The table lists the calculated Poisson's ratio, elastic constant C13 and elastic constant C33 of 14 crystals that contain niobium, obtained with MACE-MPA-0 in MACE 0.3.16.

<table>
<tr><th>crystal</th><th>structure</th><th>Poisson's ratio</th><th>C13 (GPa)</th><th>C33 (GPa)</th></tr>
<tr><td>NbN</td><td>WC type</td><td>0.310</td><td>253</td><td>798</td></tr>
<tr><td>Nb3CrMoN5</td><td>P3m1</td><td>0.323</td><td>198</td><td>723</td></tr>
<tr><td>HfNbMo2N4</td><td>P4/mmm</td><td>0.425</td><td>204</td><td>557</td></tr>
<tr><td>NbWC</td><td>P4/nmm</td><td>0.311</td><td>212</td><td>464</td></tr>
<tr><td>TaNb4N5</td><td>I4/mmm</td><td>0.381</td><td>200</td><td>462</td></tr>
<tr><td>Ta2NbVC2</td><td>P3m1</td><td>0.314</td><td>162</td><td>460</td></tr>
<tr><td>HfTa2Nb2N5</td><td>I4mm</td><td>0.351</td><td>232</td><td>452</td></tr>
<tr><td>NbPt3</td><td>P6_3/mmc</td><td>0.333</td><td>175</td><td>415</td></tr>
<tr><td>HfNbN</td><td>P3m1</td><td>0.325</td><td>129</td><td>346</td></tr>
<tr><td>Nb2CoIr</td><td>P4/mmm</td><td>0.362</td><td>174</td><td>335</td></tr>
<tr><td>TaNbN2</td><td>P3m1</td><td>0.411</td><td>196</td><td>302</td></tr>
<tr><td>NbAs2</td><td>I4/mmm</td><td>0.279</td><td>87</td><td>294</td></tr>
<tr><td>TaNbAg2O6</td><td>R-3</td><td>0.314</td><td>123</td><td>250</td></tr>
<tr><td>Cs3NbO8</td><td>I-42m</td><td>0.326</td><td>18</td><td>52</td></tr>
</table>

Across the table, elastic constant C13 does not follow Poisson's ratio in any evident way. NbAs2 has the lowest Poisson's ratio (0.279), and HfNbMo2N4 the highest (0.425). Averaged over the 7 crystals that contain nitrogen, the Poisson's ratio is 0.361, compared with 0.320 for the rest. The Poisson's ratio of NbN (0.310) is close to that of TaNbAg2O6 (0.314), while the elastic constant C13 is 253 GPa and 123 GPa respectively.

The calculations do not establish whether all of these crystals can be made, and some of them exist only on paper.